Results for point defects in crystals that contain nitrogen: distance to the site's neighbours and change in volume per atom

For 14 point defects in crystals that contain nitrogen, the distance to the site's neighbours and change in volume per atom were calculated with PET-OMat-S using UPET. The results are given in the table below.

| crystal | crystal structure | defect | mean distance to neighbours (Å) | change in volume (%) |
|---|---|---|---|---|
| AlGa3P2N2 | Pm | As-doped, cell of 32 atoms | 2.382 | 0.798 |
| ScGaN2 | R-3m | 25% Si | 2.735 | 17.190 |
| Zr4HfN5 | R-3m | 20% B | 2.360 | 3.909 |
| AlN | zinc blende | 3.7% Zn | 2.028 | 0.836 |
| Al8P3N5 | P3m1 | 4.17% Pb | 2.573 | 2.288 |
| ZnSiN2 | P3m1 | 25% In, −0.75% biaxial strain in the (0001) plane | 2.109 | 2.657 |
| Ga2InN3 | Cmc2_1 | Mg-doped, cell of 24 atoms | 2.103 | -1.240 |
| YGa6InN8 | P-42m | Co-doped, cell of 32 atoms | 1.999 | -0.058 |
| GaN | wurtzite | Sb-doped, +0.75% biaxial strain in the (0001) plane, cell of 36 atoms | 2.205 | 1.839 |
| TiCrN2 | P4/mmm | 12.5% Fe | 2.133 | 0.127 |
| WMoN2 | P3m1 | 6.25% B | 2.199 | 0.723 |
| In2AsN | P-4m2 | 12.5% Si | 2.632 | 3.446 |
| InAlN2 | P3m1 | 6.25% S | 2.454 | 3.307 |
| HfNbN2 | P-6m2 | Zr-doped, cell of 36 atoms | 2.279 | 0.196 |

Of the crystals in the table, ScGaN2 with 25% Si had the largest change in volume per atom (17.190 %) and Mg-doped Ga2InN3 the smallest change in volume per atom (-1.240 %). When the crystals were compared pairwise, the one with the larger distance to the site's neighbours usually also had the larger change in volume per atom. An exception was As-doped AlGa3P2N2, whose distance to the site's neighbours of 2.382 Å exceeded the 2.109 Å of ZnSiN2 with 25% In, while its change in volume per atom of 0.798 % was smaller than the 2.657 % of ZnSiN2 with 25% In. Al8P3N5 with 4.17% Pb and Zr4HfN5 with 20% B also ran counter to the tendency, in that Al8P3N5 with 4.17% Pb had a larger distance to the site's neighbours than Zr4HfN5 with 20% B (2.573 Å and 2.360 Å, respectively) but a change in volume per atom that was smaller (2.288 % compared with 3.909 %).